The table gives the minimum direct gaps calculated for 9 crystals that contain hafnium. The calculations were performed with VASP at the TASK level. The structures used here were obtained from a preceding relaxation with HSE06. The mean atomic mass is included for reference and is derived from the chemical formula rather than from the calculations.

```
crystal             mean atomic mass (u)  minimum direct gap (eV)
HfSe2 (Pca2_1)                     112.1                      2.0
HfS2 (Pca2_1)                       80.9                      2.3
HfO2 (Pca2_1)                       70.2                      6.0
HfO2 (P4_2/nmc)                     70.2                      6.1
Ba2HfTiO6 (P4/mmm)                  59.7                      2.9
HfGeN2O (Cc)                        59.0                      5.1
Hf3Si3N8 (C2)                       52.3                      2.9
HfSiO4 (I4_1/amd)                   45.1                      7.2
HfSiO4 (F-43m)                      45.1                      7.6
```

The largest minimum direct gap in the table is found for HfSiO4 (F-43m) (7.6 eV), and the smallest for HfSe2 (2.0 eV). A higher mean atomic mass is generally accompanied by a smaller minimum direct gap, although the trend is not strict.

An exception is found for HfO2 (P4_2/nmc) and Hf3Si3N8. The mean atomic mass of HfO2 (P4_2/nmc) is higher (70.2 u against 52.3 u), yet its minimum direct gap is larger (6.1 eV against 2.9 eV). The series HfO2 (Pca2_1) 6.0 eV, HfS2 2.3 eV, HfSe2 2.0 eV differs by a single element taken from successive rows of one group, and the minimum direct gap falls at every step.